### Computed longitudinal speed of sound, density and lattice parameter a for a set of crystals of space group P31m that contain selenium

The following table gives 17 crystals of space group P31m that contain selenium together with their longitudinal speed of sound, density and lattice parameter a, as obtained from PET-OMat-S calculations run in UPET.

| crystal | longitudinal speed of sound (km/s) | density (g/cm³) | a (Å) |
|---|---|---|---|
| Hg3SeS2 | 2.999 | 7.296 | 7.4599 |
| Zn3Hg3TeSe3S2 | 3.418 | 6.349 | 7.2996 |
| Cd6Te3Se2S | 3.294 | 5.333 | 7.7999 |
| Cd6Te3SeS2 | 3.335 | 5.241 | 7.7401 |
| Cd5HgSeS5 | 3.753 | 5.153 | 7.3501 |
| Cd6Te2SeS3 | 3.514 | 5.099 | 7.6042 |
| Cd6TeSe2S3 | 3.622 | 5.046 | 7.5224 |
| Zn3Cd3TeSe3S2 | 3.876 | 5.045 | 7.2726 |
| Zn6Te3SeS2 | 4.035 | 5.005 | 7.1873 |
| Zn6Se5S | 4.363 | 4.921 | 6.9603 |
| Cd12Te2SeS9 | 3.768 | 4.870 | 7.4358 |
| Cd12TeSe2S9 | 3.837 | 4.834 | 7.3967 |
| ZnCd5SeS5 | 4.085 | 4.670 | 7.2227 |
| MgCd5SeS5 | 4.146 | 4.355 | 7.2881 |
| Mg5CdTe5Se | 3.691 | 3.928 | 7.9061 |
| Mg3Zn3TeSe3S2 | 4.467 | 3.860 | 7.1608 |
| Mg6Te5Se | 3.868 | 3.603 | 7.8850 |

As a rule, though not without exceptions, the crystals whose longitudinal speed of sound is higher have a lower density. One exception is worth pointing out: Zn6Te3SeS2 has a higher longitudinal speed of sound than Mg5CdTe5Se (4.035 km/s against 3.691 km/s), but its density is higher, 5.005 g/cm³ compared with 3.928 g/cm³.

Zn6Se5S and Mg6Te5Se likewise do not follow this pattern. With 4.363 km/s, Zn6Se5S has a higher longitudinal speed of sound than Mg6Te5Se, which has 3.868 km/s, but the density of Zn6Se5S (4.921 g/cm³) is higher than that of Mg6Te5Se (3.603 g/cm³). Hg3SeS2 stands out with the highest density in the table (7.296 g/cm³), while the lowest density belongs to Mg6Te5Se (3.603 g/cm³). Taking the mean density of the 3 crystals that contain mercury gives 6.266 g/cm³, and the same mean for all the others gives 4.701 g/cm³.